# Results for point defects in crystals that contain titanium: change in volume per atom and maximum atomic spin moment

The following table gives the change in volume per atom and maximum atomic spin moment of 15 point defects in crystals that contain titanium, as calculated in the unnamed code with PBEsol.

```
crystal    crystal structure                      defect  change in volume (%)  max. spin moment of an atom (μB)
Sr2TiMoO6               I4/m  Fe-doped, cell of 40 atoms                   0.0                              3.30
TiAg                  P4/nmm  Mn-doped, cell of 32 atoms                  −0.9                              3.01
BaSrTi2O6                R3m  Fe-doped, cell of 40 atoms                  −1.1                              2.94
Sr2TiFeO6             P4/mmm  Sn-doped, cell of 40 atoms                   1.5                              2.56
Hf4TiC5                 R-3m  Mn-doped, cell of 30 atoms                  −1.9                              2.27
ZrTiF6                 Fm-3m  Hf-doped, cell of 32 atoms                   0.1                              1.22
TiZnO3                   R-3   V-doped, cell of 40 atoms                  −0.4                              0.68
TiAlCo2              Heusler  Ga-doped, cell of 32 atoms                  −0.1                              0.58
Ti3Ni13                P-6m2                     11.1% V                  −0.5                              0.55
ZrTiPb2O6               Pmm2   N-doped, cell of 40 atoms                   0.2                              0.51
ZrHfTi2O8                 Pm  La-doped, cell of 48 atoms                   0.3                              0.40
TiO2                  P6_422                     16.7% F                   4.3                              0.25
TiAl2O5                 Cmcm  Cd-doped, cell of 48 atoms                   3.2                              0.18
CaTiGeO5                C2/c  In-doped, cell of 32 atoms                   2.4                              0.17
PbTiO3                  P4mm  In-doped, cell of 30 atoms                   1.1                              0.17
```

In most cases, a larger change in volume per atom goes together with a smaller maximum atomic spin moment. Compare Sn-doped Sr2TiFeO6 and Ti3Ni13 with 11.1% V: the change in volume per atom is larger for Sn-doped Sr2TiFeO6 (1.5 % as opposed to −0.5 %), yet the maximum atomic spin moment of Sn-doped Sr2TiFeO6 is larger, at 2.56 μB against 0.55 μB. A further exception appears for Fe-doped Sr2TiMoO6 and Mn-doped Hf4TiC5. Although the change in volume per atom of Fe-doped Sr2TiMoO6 (0.0 %) is larger than that of Mn-doped Hf4TiC5 (−1.9 %), the maximum atomic spin moment of Fe-doped Sr2TiMoO6, 3.30 μB, is larger than the 2.27 μB found for Mn-doped Hf4TiC5. At the upper end of the change in volume per atom values is TiO2 with 16.7% F, with 4.3 %. At the lower end is Mn-doped Hf4TiC5, with −1.9 %. Splitting the table by whether the crystals contain oxygen gives 10 crystals with a mean change in volume per atom of 1.1 %, and a mean of −0.7 % for the rest.